## Calculated density of states near the Fermi level, distance to the site's neighbours and change in volume per atom of point defects in crystals that contain aluminium

Listed below are the density of states near the Fermi level, distance to the site's neighbours and change in volume per atom of 10 point defects in crystals that contain aluminium, each computed at the r2SCAN level with VASP 6.6.1.

```
crystal   crystal structure                      defect  DOS within 0.4 eV of the Fermi level (states/eV per atom)  mean distance to neighbours (Å)  change in volume (%)
BaAlSi                P-6m2                      25% Ga                                                      0.475                           2.5084                  1.90
Ta3AlC2            P6_3/mmc                      25% Cd                                                      0.262                           3.0826                  1.61
TiTaAl6                Cmmm  Sn-doped, cell of 32 atoms                                                      0.273                           2.8769                  1.44
Al2B3Sb5               Imm2                      20% Te                                                      0.176                           2.3337                  0.80
LaAl3Ag                I4mm  Sn-doped, cell of 45 atoms                                                      0.275                           2.7927                  0.77
NbAl2Ru               I-4m2  Pt-doped, cell of 32 atoms                                                      0.494                           2.7887                  0.60
Al                      fcc                    6.25% Ta                                                      0.418                           2.8245                  0.28
AlNi              CsCl type                    12.5% Zn                                                      0.465                           2.4954                 -0.10
Al6Ni5Rh             P4/mmm                    16.7% Si                                                      0.335                           2.3960                 -1.29
ScAl3            Cu3Au type                    12.5% Ti                                                      0.303                           2.8445                 -1.30
```

Among these crystals, the change in volume per atom reached its maximum of 1.90 % for BaAlSi with 25% Ga and its minimum of -1.30 % for ScAl3 with 12.5% Ti. In this set of crystals, the density of states near the Fermi level varied without any apparent dependence on the change in volume per atom.